# Crystals of space group P2/m that contain bismuth: calculated lattice parameter a and formation energy

The lattice parameter a and formation energy reported here for 9 crystals of space group P2/m that contain bismuth are calculated values. I obtained them with PET-OMat-S+D3(BJ), as implemented in UPET, and list them in the table. The mean atomic mass follows from the formula and does not depend on the calculations.

| crystal | a (Å) | formation energy (eV/atom) | mean atomic mass (u) |
|---|---|---|---|
| TaBiBr8 | 6.24 | -1.035 | 103 |
| BiSbSe2S | 6.99 | -0.372 | 104 |
| Bi2Se2S | 7.11 | -0.408 | 122 |
| BiSbTeSe2 | 7.28 | -0.254 | 123 |
| BiSbTe2Se | 7.41 | -0.252 | 133 |
| Bi2Sb2Te5Se | 7.44 | -0.208 | 138 |
| BiSbTe3 | 7.53 | -0.175 | 143 |
| LiInBi8Te14 | 7.57 | -0.283 | 149 |
| NaLaMg4Bi4 | 7.61 | -0.420 | 110 |

In this set, the lattice parameter a is largest for NaLaMg4Bi4 and smallest for TaBiBr8, at 7.61 Å and 6.24 Å respectively. On the whole, the lattice parameter a rises with the mean atomic mass: where the mean atomic mass is higher, the lattice parameter a is mostly larger too.

This does not hold for BiSbTe2Se and NaLaMg4Bi4. Although BiSbTe2Se has the higher mean atomic mass (133 u against 110 u), its lattice parameter a (7.41 Å) is smaller than that of NaLaMg4Bi4 (7.61 Å). The 5 crystals that contain tellurium have a mean lattice parameter a of 7.45 Å, compared with 6.99 Å for the remaining ones.